Results: mean nearest-neighbour distance, work function and density of states near the Fermi level of films with (311) faces

This section reports the mean nearest-neighbour distance, work function and density of states near the Fermi level of 9 films with (311) faces. The values were calculated with the unnamed code, using r2SCAN.

\begin{tabular}{lrrrrr}
\hline
crystal & crystal structure & film & mean nearest-neighbour distance (Å) & work function (eV) & DOS within 0.2 eV of the Fermi level (states/eV per atom) \\
\hline
VIr3(311) & Cu3Au type & 3.4 Å & 2.4764 & 4.73 & 1.316 \\
Ni3Si(311) & Cu3Au type & 6.3 Å & 2.2607 & 4.77 & 0.902 \\
Co3Rh(311) & Cu3Au type & 4.3 Å & 2.3919 & 4.65 & 0.843 \\
InPt3(311) & Cu3Au type & 6.0 Å & 2.7030 & 4.92 & 0.764 \\
Al3InPt2(311) & – & 7 Å, In at the surface & 2.5120 & 4.39 & 0.509 \\
Al2Pt(311) & – & 7 Å, Al at the surface & 2.4651 & 4.53 & 0.500 \\
Al3NiPt2(311) & – & 7 Å, Ni at the surface & 2.4621 & 4.15 & 0.411 \\
LiAl3(311) & Cu3Au type & 12.1 Å & 2.7498 & 4.02 & 0.334 \\
Cu(311) & fcc & 10.7 Å & 2.4769 & 4.47 & 0.279 \\
\hline
\end{tabular}

A broad positive relation between work function and density of states near the Fermi level is observed: a larger work function mostly goes with a higher density of states near the Fermi level. Compare InPt3(311) and VIr3(311): the work function is larger for InPt3(311) (4.92 eV against 4.73 eV), whereas the density of states near the Fermi level of InPt3(311) is lower (0.764 states/eV per atom against 1.316 states/eV per atom). This does not follow the tendency. Similarly, the results for Cu(311) and Al3NiPt2(311) do not fit the tendency. With 4.47 eV and 4.15 eV, respectively, the work function is larger for Cu(311), but the density of states near the Fermi level of Cu(311), 0.279 states/eV per atom, is lower than that of Al3NiPt2(311), 0.411 states/eV per atom.